The values in the table below are the maximum atomic spin moment, density of states near the Fermi level and degree of spin polarisation near the Fermi level of 16 crystals that contain cobalt, calculated with WC using GPAW. The crystal structures themselves had been relaxed beforehand with PBE. The column with the mean atomic mass needs no calculation, as it is fixed by the formula.

```
crystal     structure  max. spin moment of an atom (μB)  mean atomic mass (u)  DOS within 0.2 eV of the Fermi level (states/eV per atom)  degree of spin polarisation (%)
Cd3CoCu3Ag       P4mm                               1.4                    87                                                      0.562                            39.02
Co2Cu4PdPt       P4mm                               1.8                    84                                                      0.747                            49.78
Cd3CoAgRu3       P4mm                               1.5                   101                                                      1.124                             4.65
Cd3CoAgAu3       P4mm                               1.4                   137                                                      0.562                            46.95
FeCoNiPt         Pmmm                               2.9                    92                                                      0.709                            51.84
Co6WMo          P-6m2                               0.3                    79                                                      0.883                             2.71
FeCo          WC type                               2.3                    57                                                      1.615                            51.03
Cd3CoAgPt3       P4mm                               1.6                   136                                                      0.795                            56.82
Co2Ir            C2/m                               1.7                   103                                                      1.452                            23.07
Co3NiB2          Fmm2                               0.9                    43                                                      1.205                            51.94
MnCoP           P-62m                               2.7                    48                                                      0.557                            36.58
Co2Rh            C2/m                               1.9                    74                                                      1.411                            37.87
CoPt        CsCl type                               1.9                   127                                                      1.686                            85.35
InCoNi       P6_3/mmc                               0.8                    77                                                      1.281                            47.89
LaCo2P2        I4/mmm                               0.4                    64                                                      0.729                            34.51
FeCo9           P-6m2                               2.2                    59                                                      0.971                            56.90
```

Of all the crystals in the table, CoPt has the highest density of states near the Fermi level, at 1.686 states/eV per atom, while MnCoP has the lowest, at 0.557 states/eV per atom. As far as this table goes, the density of states near the Fermi level shows no clear dependence on the degree of spin polarisation near the Fermi level.